Elastic constant C13, elastic constant C12 and basal-plane lattice thermal conductivity at 300 K computed for crystals of space group I-4m2

Calculated quantities: elastic constant C13, elastic constant C12 and basal-plane lattice thermal conductivity at 300 K. Set: 13 crystals of space group I-4m2. Method: PET-MAD-S 1.6. Program: UPET 0.3.1.

```
crystal     C13 (GPa)  C12 (GPa)  basal-plane lattice thermal conductivity at 300 K (W/(m K))
Al2GaAs3         48.9       23.7                                                         44.6
AlGa2As3         47.3       22.6                                                         36.2
Zn3Cd2SeS4       56.0       33.7                                                          5.6
Al2GaP3          58.2       27.4                                                         53.3
Ga2InBi2As       32.7       23.4                                                          5.4
Ga2InSb2As       37.2       20.4                                                         12.4
Al2GaN3         148.8       38.3                                                        149.9
Al2GaAsP2        54.0       24.9                                                         51.4
GaIn2SbAs2       40.4       24.3                                                         11.0
Al2GaAs2P        50.8       24.4                                                         39.9
AlIn2N3         131.1       58.1                                                         88.1
GaIn2P3          52.6       27.4                                                         44.4
GaIn2As2P        47.3       25.2                                                         24.3
```

The data show a tendency for a higher basal-plane lattice thermal conductivity at 300 K to go with a higher elastic constant C13. Al2GaAs3 and Zn3Cd2SeS4 deviate from this tendency. Al2GaAs3 has the higher basal-plane lattice thermal conductivity at 300 K of the two (44.6 W/(m K) against 5.6 W/(m K)), yet its elastic constant C13 is lower than that of Zn3Cd2SeS4 (48.9 GPa against 56.0 GPa). Of all entries, Al2GaN3 has the highest basal-plane lattice thermal conductivity at 300 K, 149.9 W/(m K), and Ga2InBi2As the lowest, 5.4 W/(m K). Of the crystals in the table, 7 contain aluminium. Their mean basal-plane lattice thermal conductivity at 300 K is 66.2 W/(m K), compared with 17.2 W/(m K) for the others. In the series Al2GaN3 149.9 W/(m K), Al2GaP3 53.3 W/(m K), Al2GaAs3 44.6 W/(m K), one element is replaced by the next one down its group at each step, and the basal-plane lattice thermal conductivity at 300 K falls at every step.